## Calculated distance to the site's neighbours, change in volume per atom and maximum gap near the Fermi level for sulfur-doped crystals

The unnamed code was used with PBEsol to calculate distance to the site's neighbours, change in volume per atom and maximum gap near the Fermi level. The calculations cover 13 sulfur-doped crystals. The table below gives the results.

| crystal | crystal structure | defect | mean distance to neighbours (Å) | change in volume (%) | max. gap near the Fermi level (eV) |
|---|---|---|---|---|---|
| Sr3SiO | Pnma | S-doped, cell of 40 atoms | 2.779 | 3.970 | 0.5 |
| CdTe | wurtzite | S-doped, cell of 36 atoms | 2.571 | -1.755 | 0.6 |
| Li7TaO6 | R3 | S-doped, cell of 56 atoms | 2.292 | 3.801 | 3.7 |
| SrCuSeF | P4/nmm | S-doped, cell of 32 atoms | 2.360 | -0.872 | 1.3 |
| Ba2In2O5 | Ima2 | S-doped, cell of 36 atoms | 2.422 | 3.302 | 0.9 |
| Ca3SiO | Imma | S-doped, cell of 30 atoms | 2.571 | 5.693 | 0.2 |
| ScInN2 | Pmn2_1 | S-doped, cell of 32 atoms | 2.476 | 3.841 | 1.5 |
| CaSiO3 | cubic perovskite | S-doped, cell of 40 atoms | 2.090 | 4.547 | 2.6 |
| Ag4I3Br | P3m1 | S-doped, cell of 32 atoms | 2.396 | -2.933 | 0.9 |
| MgSnAsP | I2_12_12_1 | S-doped, cell of 32 atoms | 2.580 | -0.319 | 0.6 |
| InAgSe2O8 | C2/m | S-doped, cell of 48 atoms | 2.107 | 2.483 | 0.8 |
| SiO2 | P1 | S-doped, cell of 60 atoms | 2.110 | 1.295 | 4.9 |
| AlN | zinc blende | S-doped, cell of 54 atoms | 2.206 | 2.223 | 3.0 |

In this table, a larger distance to the site's neighbours tends to go with a smaller maximum gap near the Fermi level. The tendency has exceptions. S-doped ScInN2 and S-doped InAgSe2O8 are an example of an exception. Although the distance to the site's neighbours of S-doped ScInN2 is larger, at 2.476 Å against 2.107 Å, its maximum gap near the Fermi level is larger, at 1.5 eV against 0.8 eV. A further exception concerns S-doped Li7TaO6 and S-doped CaSiO3. Of the two, S-doped Li7TaO6 has the larger distance to the site's neighbours: 2.292 Å compared with 2.090 Å. Yet the maximum gap near the Fermi level of S-doped Li7TaO6 is larger than that of S-doped CaSiO3: 3.7 eV compared with 2.6 eV.